# Density, volume per atom and Fermi velocity of crystals of space group F-43m

For 11 crystals of space group F-43m, density, volume per atom and Fermi velocity were calculated with PBE, using VASP 6.6.1. The table gives the results.

| crystal | density (g/cm³) | volume per atom (Å³) | mean Fermi velocity (×10⁵ m/s) |
|---|---|---|---|
| GdCdHgPt | 12.63 | 21.9 | 6.615 |
| Li2AgPb | 7.09 | 19.3 | 9.787 |
| ZrHfAlCu | 8.13 | 18.4 | 2.273 |
| FeCoAgPb | 10.67 | 16.7 | 2.966 |
| LiCuRhBi | 9.59 | 16.6 | 4.662 |
| TaAlAgRu | 10.82 | 16.0 | 2.562 |
| TiTaCuRu | 10.73 | 15.2 | 2.624 |
| InNiCuPd | 9.67 | 14.7 | 5.989 |
| Ni2PdSn | 9.87 | 14.4 | 5.026 |
| AlCoMo2 | 8.16 | 14.1 | 2.060 |
| Li2GaIr | 8.53 | 13.4 | 8.050 |

Of all entries, GdCdHgPt shows the largest volume per atom (21.9 Å³) and Li2GaIr the smallest (13.4 Å³). In this table, Fermi velocity and volume per atom show no clear relation.